Values of product of resistivity and mean free path and entropy at 298 K were computed with PBEsol in VASP for 6 crystals that contain silver. They are listed below.

| crystal | structure | resistivity × mean free path (×10⁻¹⁶ Ω m²) | entropy at 298 K (J/(K·mol of atoms)) |
|---|---|---|---|
| Li3Ag | Cu3Au type | 10.920 | 29.32 |
| Li2InAg | F-43m | 9.595 | 33.32 |
| NiCu2Ag | P4/mmm | 8.959 | 33.55 |
| LiAg2Ge | Heusler | 11.629 | 39.27 |
| LuAg2 | I4/mmm | 15.627 | 44.13 |
| AgSbTe2 | R-3m | 23.040 | 49.29 |

The highest entropy at 298 K in the table is that of AgSbTe2, 49.29 J/(K·mol of atoms), and the lowest is that of Li3Ag, 29.32 J/(K·mol of atoms). The product of resistivity and mean free path and the entropy at 298 K tend to increase together: crystals with a larger product of resistivity and mean free path mostly have a higher entropy at 298 K. One exception is Li3Ag. Its product of resistivity and mean free path is larger than that of NiCu2Ag (10.920 ×10⁻¹⁶ Ω m² against 8.959 ×10⁻¹⁶ Ω m²), but its entropy at 298 K, 29.32 J/(K·mol of atoms), is lower than that of NiCu2Ag, 33.55 J/(K·mol of atoms). For the 3 crystals that contain lithium, the mean entropy at 298 K is 33.97 J/(K·mol of atoms). The rest have a mean of 42.32 J/(K·mol of atoms).